## Distance to the site's neighbours, maximum atomic spin moment and density of states near the Fermi level of point defects in crystals that contain iron

This table covers 9 point defects in crystals that contain iron. For each crystal it gives distance to the site's neighbours, maximum atomic spin moment and density of states near the Fermi level. The values come from PBEsol calculations run in GPAW 26.7.0.

| crystal | crystal structure | defect | mean distance to neighbours (Å) | max. spin moment of an atom (μB) | DOS within 0.4 eV of the Fermi level (states/eV per atom) |
|---|---|---|---|---|---|
| ZrFe2 | cubic Laves | 12.5% Ta | 2.8765 | 1.7 | 1.0 |
| FeCo2 | P-3m1 | 11.1% Pt | 2.5342 | 2.4 | 1.1 |
| AlFe3 | Fm-3m | 25% Sn | 2.5529 | 2.5 | 0.9 |
| Fe3Pt | Cu3Au type | 25% Pb | 2.6730 | 2.5 | 1.1 |
| FePd | R-3m | 12.5% Ni | 2.6196 | 2.8 | 0.9 |
| Fe3Co4Ni5 | Pmm2 | 25% Au | 2.5897 | 2.9 | 0.8 |
| Fe3Co2Ni7 | Pmm2 | 14.3% Pt | 2.5561 | 2.9 | 0.8 |
| MnFe2Ni9 | P4/mmm | 11.1% Co | 2.4742 | 3.0 | 0.9 |
| FeBr2 | – | 14.3% Cu, sheet | 2.5899 | 3.4 | 0.9 |

The largest maximum atomic spin moment in the table is that of FeBr2 with 14.3% Cu, 3.4 μB. The smallest is that of ZrFe2 with 12.5% Ta, 1.7 μB. In this table, a higher density of states near the Fermi level tends to go with a smaller maximum atomic spin moment. The tendency has exceptions. The tendency does not hold for every pair. For FeBr2 with 14.3% Cu, the density of states near the Fermi level is higher than for Fe3Co4Ni5 with 25% Au (0.9 states/eV per atom and 0.8 states/eV per atom), but the maximum atomic spin moment is larger (3.4 μB and 2.9 μB).